## Calculated net spin moment per atom and volume per atom for crystals of three elements

The table lists net spin moment per atom and volume per atom for 15 crystals of three elements, calculated at the PBE+U level with VASP. Mean atomic masses are taken from the formulas, not from the calculations.

| crystal | net moment per atom (μB) | mean atomic mass (u) | volume per atom (Å³) |
|---|---|---|---|
| MnCo7O12 (P-1) | 0.100 | 33 | 9.0 |
| LiMnO2 (Fddd) | 0.000 | 23 | 9.6 |
| CrGe9O20 (C2/m) | 0.067 | 34 | 9.8 |
| GdB2C2 (P4/mbm) | 1.444 | 41 | 10.6 |
| TiCo2O4 (Imma) | 0.000 | 33 | 11.0 |
| BaFe4O6 (C2/m) | 0.000 | 42 | 12.4 |
| LaCo2F8 (I-42m) | 0.636 | 37 | 13.2 |
| SrNiF4 (Cmc2_1) | 0.000 | 37 | 14.0 |
| GdNi9Pb2 (P4/mbm) | 0.000 | 92 | 14.2 |
| Ta4Mn3O13 (Cm) | 0.250 | 55 | 14.8 |
| EuRh6Si4 (P-6m2) | 0.633 | 80 | 14.9 |
| Ni2OF2 (P4_2/nmc) | 0.000 | 34 | 17.4 |
| GdGa7Ir3 (R-3c) | 0.661 | 111 | 17.5 |
| Gd2Ga5Cu3 (Ibam) | 0.000 | 85 | 17.9 |
| EuPt2Bi2 (P4/nmm) | 0.000 | 192 | 26.3 |

Where the mean atomic mass is higher, the volume per atom is mostly larger too. The tendency does not hold for BaFe4O6 and Ni2OF2. With a higher mean atomic mass (42 u against 34 u), BaFe4O6 still has a smaller volume per atom (12.4 Å³ against 17.4 Å³).